We calculated the lattice parameter c and mean nearest-neighbour distance of 7 crystals of space group Pm that contain arsenic with CHGNet 0.3.0, using the chgnet package, and collected the results in the table below. The mean atomic mass needs no calculation of this kind, since the formula fixes it.

```
crystal         mean atomic mass (u)  c (Å)  mean nearest-neighbour distance (Å)
Li4MnFe3As4O16                 28.78  10.79                                 1.84
Li4Mn3FeAs4O16                 28.72  10.89                                 1.85
B2AsP                          31.88   8.14                                 1.99
B2SbAs                         54.58   8.87                                 2.12
Al12SbAs9P2                    49.24   9.92                                 2.44
Al4Sb2AsP                      57.17   8.43                                 2.48
AlIn2Sb2As                     95.84  11.18                                 2.66
```

For this set of crystals, knowing the lattice parameter c tells us little about the mean atomic mass. On average, the lattice parameter c is 8.83 Å for the 3 crystals that contain phosphorus and 10.43 Å for all others. Looking at the lattice parameter c, AlIn2Sb2As comes out on top with 11.18 Å, and B2AsP comes last with 8.14 Å.